Worked example on crystals that contain potassium: refractive index and band gap

The values in the table were not taken from experiment but calculated with r2SCAN in the unnamed code: they gave the refractive index and band gap of 14 crystals that contain potassium.

```
crystal	structure	long-wavelength refractive index	band gap (eV)
ThK2F6	P-62m	1.503	7.245
KClO3	R3m	1.539	5.529
K3NaSe2O8	P-3m1	1.559	4.704
K4I3Cl	Im-3m	1.707	4.242
KLaHf2O6	Amm2	2.056	4.097
KH	rock salt	1.604	3.878
KSn2Cl5	I4/mcm	1.951	3.252
KNbO3	R3m	2.208	2.752
K2TaNbO6	Imm2	2.221	2.505
KLaTi2O6	Amm2	2.402	2.316
KMgP	P4/nmm	2.311	2.306
K2TaNbO6	Fm-3m	2.304	2.243
CsK3Tl4O4	P1	2.137	1.596
KTlO	C2/m	2.149	1.500
```

The largest band gap in the table belonged to ThK2F6, at 7.245 eV, while KTlO had the smallest band gap, at 1.500 eV. Crystals with a larger band gap mostly had a lower refractive index, though the tendency was not strict. For KLaTi2O6 compared with KTlO, the tendency was reversed. The band gap was 2.316 eV against 1.500 eV, while the refractive index was 2.402 against 2.149, so KLaTi2O6 had the larger band gap and still the higher refractive index.